### Comparison of crystals that contain copper by densities of states near the Fermi level

We calculated the densities of states near the Fermi level of 11 crystals that contain copper with PBE in VASP 6.6.1 and list the results below. Structural relaxation preceded these calculations and used PBEsol. The column of mean atomic mass is fixed by the composition and does not depend on the calculations.

| crystal | structure | DOS within 0.2 eV of the Fermi level (states/eV per atom) | mean atomic mass (u) |
|---|---|---|---|
| RbVCuN2 | P-4m2 | 0.366 | 45.59 |
| ZnCu5 | P-3m1 | 0.295 | 63.85 |
| LaCu2Si2 | I4/mmm | 0.283 | 64.43 |
| ScInCu2 | Heusler | 0.361 | 71.72 |
| Ni2Cu3AgSn2 | Pm | 0.424 | 81.66 |
| Zr2Cu | C2/m | 1.000 | 82.00 |
| Cu4Pt | Immm | 0.357 | 89.85 |
| Ni2CuAgSn4 | P2/m | 0.403 | 95.46 |
| CuPd5Sn2 | Pmm2 | 0.375 | 104.13 |
| Al2Cu2Au3Sn2 | P3m1 | 0.318 | 112.15 |
| Cu3Au3Sn2 | P-6m2 | 0.267 | 127.37 |

Zr2Cu has the highest density of states near the Fermi level in the table, at 1.000 states/eV per atom, and Cu3Au3Sn2 the lowest, at 0.267 states/eV per atom. Between the density of states near the Fermi level and the mean atomic mass of these crystals there is no clear connection. Calculations of this kind do not show whether all of these crystals can be made, and some of them exist only on paper.